## Crystals that contain lead and their calculated density and volume per atom

We calculate the density and volume per atom of 17 crystals that contain lead with PBEsol, using VASP 6.6.1, and collect the values in the table below.

```
crystal              density (g/cm³)  volume per atom (Å³)
La2ZrPbO6 (P2_1/c)               7.0                15.908
SnPb4S5 (I4/mmm)                 7.3                25.274
RbPb2IO6 (Fm-3m)                 7.5                16.090
Mo6PbS8 (R-3)                    6.3                18.191
Li4MgRh2Pb (R3m)                 6.3                15.274
HgPb2H6 (I4/mmm)                 9.5                12.003
PbBiP12 (P-1)                    5.1                18.485
Si3Sn4Pb9 (P3m1)                 7.2                34.962
Pb6O (P-31c)                    11.3                26.453
BaPbBr6 (R-3m)                   5.0                34.222
AuPb2 (I4/mcm)                  13.3                25.404
MgZnPb2Sb4 (I-4)                 6.0                34.145
Ba2PbAs2O8 (P1)                  6.3                15.518
Li2GePbS4 (P-42_1m)              4.0                21.658
Pb4Sb2O (I4/mmm)                 9.4                27.568
Ag3Pb3AsP2 (P-6)                 9.4                21.257
ThPbBr6 (P-31c)                  5.3                35.971
```

In this table, the volume per atom does not follow the density in any clear way. Dividing the mean atomic mass (in u) by the volume per atom (in Å³) and multiplying by 1.6605 gives the density in g/cm³. The density ranges from 4.0 g/cm³ for Li2GePbS4 to 13.3 g/cm³ for AuPb2.